**Point defects in crystals that contain niobium: outward shift of the neighbours, defect formation energy and maximum shift of a host atom**

Calculated values (rVV10, the unnamed code) of the outward shift of the neighbours, defect formation energy and maximum shift of a host atom are tabulated for 11 point defects in crystals that contain niobium.

```
crystal     crystal structure                                            defect  mean outward shift of neighbours (Å)  defect formation energy (eV)  max. shift of a host atom (Å)
NbWTeSe3                 P3m1  W-on-Se antisite (site 1 of 3), cell of 24 atoms                                -0.165                           5.0                           0.17
NbWSe4                  P-6m2                Nb-on-W antisite, cell of 24 atoms                                 0.032                          -1.0                           0.03
NbVMo2S8                P-6m2               Nb-on-Mo antisite, cell of 36 atoms                                 0.035                          -0.5                           0.04
NbWSeS3                    Cm         S vacancy (site 6 of 6), cell of 23 atoms                                -0.147                           3.1                           0.19
TiNb2PtS8                P3m1  Pt-on-S antisite (site 5 of 8), cell of 36 atoms                                 0.089                           2.1                           0.14
NbMoTe4                 P-6m2       Te vacancy (next to 3 Nb), cell of 23 atoms                                 0.289                           1.8                           0.59
Zr2HfNbTe8               C2/m               Te-on-Zr antisite, cell of 24 atoms                                 0.083                           3.6                           0.14
NbW3Se8                 P-6m2  W-on-Se antisite (site 2 of 4), cell of 36 atoms                                -0.174                           5.2                           0.17
NbMoS4                  P-6m2               Nb-on-Mo antisite, cell of 24 atoms                                 0.029                          -0.7                           0.03
NbW2MoS8                P-6m2                 S-on-W antisite, cell of 36 atoms                                 0.110                           5.6                           0.19
NbWTe2Se2               P-6m2                      Se vacancy, cell of 23 atoms                                -0.049                           3.5                           0.06
```

The outward shift of the neighbours ranges from -0.174 Å for the W-on-Se antisite in NbW3Se8 to 0.289 Å for the Te vacancy in NbMoTe4. No clear relation between the defect formation energy and the outward shift of the neighbours is seen in this table. Split by whether they contain selenium, the crystals give mean outward shifts of the neighbours of -0.101 Å (5 crystals) and 0.106 Å (the rest).